Using PBE in ABINIT, I worked out the band gaps for 10 crystals that contain sulfur, and these calculated values make up the table below. The geometries come from an earlier relaxation with PBEsol. The mean atomic mass is fixed by the formula, so it is not one of the calculated results.

```
crystal       structure  band gap (eV)  mean atomic mass (u)
Cs2HgS2            Pbam           2.30                106.11
ZnPbSeS             R3m           0.00                 95.90
Ba2LaAg5S6         C2/m           1.31                 81.81
Cs4NaTa2AgS8       F222           2.49                 80.05
ZnCd5S6              R3           1.30                 68.32
MgCdSeS            Pmm2           1.71                 61.94
Zn5SeS4           I-4m2           1.93                 53.41
Ti2SeS           Pmc2_1           0.00                 51.69
Zn3BeSeS3           R3m           1.94                 47.54
AlGa2InS6            R3           0.96                 47.36
```

In this table there is no clear relationship between the mean atomic mass and the band gap.